The table below lists the change in volume per atom, density of states near the Fermi level and substitution energy of 7 silicon-doped crystals, all calculated at the PBEsol level with VASP.

| crystal | crystal structure | defect | change in volume (%) | DOS within 0.4 eV of the Fermi level (states/eV per atom) | substitution energy (eV) |
|---|---|---|---|---|---|
| Ga3PN2 | P3m1 | Si-doped, cell of 36 atoms | 0.0 | 0.11 | −0.16 |
| Al7Cu | C2/m | Si-doped, cell of 24 atoms | −0.8 | 0.37 | 0.22 |
| MgAl2 | I4_1/amd | Si-doped, +1.5% biaxial strain in the (001) plane, cell of 24 atoms | −0.5 | 0.40 | 0.03 |
| AuSb2 | Pa-3 | Si-doped, cell of 24 atoms | −2.1 | 0.40 | 0.45 |
| IrO2 | P4_2/mnm | Si-doped, cell of 24 atoms | −3.0 | 0.42 | −4.83 |
| AlRu | CsCl type | Si-doped, cell of 32 atoms | −0.5 | 0.72 | −0.62 |
| Ti4As3 | I-43d | Si-doped, cell of 28 atoms | −0.3 | 0.76 | 0.44 |

At 0.76 states/eV per atom, the density of states near the Fermi level of Si-doped Ti4As3 is the highest in the table, whereas that of Si-doped Ga3PN2, at 0.11 states/eV per atom, is the lowest. Knowing the change in volume per atom of a crystal in this set would tell one little about its density of states near the Fermi level.

The defect energies apply to neutral defects, atoms being exchanged with the pure elements.